I calculated the elastic constant C11, density and lattice parameter a of 9 crystals with the rock-salt structure with SCAN in VASP, and the table below lists the results. Unlike the other columns, the mean atomic mass is not computed but read off the formula.

```
crystal  C11 (GPa)  density (g/cm³)  a (Å)  mean atomic mass (u)
PbTe        117.65              8.1  6.500                167.40
PbSe        131.89              8.2  6.149                143.09
CsI          25.18              3.7  7.757                129.91
HfN         636.02             14.1  4.497                 96.25
KI           33.05              3.1  7.058                 83.00
CsF          56.17              4.7  5.990                 75.95
InS          76.33              5.5  5.624                 73.44
ZrN         561.03              7.3  4.585                 52.62
NaF         116.04              3.0  4.548                 20.99
```

As a rough rule, a higher elastic constant C11 comes with a higher density in these crystals. I note NaF as an exception. Against CsI, it has the higher elastic constant C11 (116.04 GPa against 25.18 GPa), while its density is lower (3.0 g/cm³ against 3.7 g/cm³).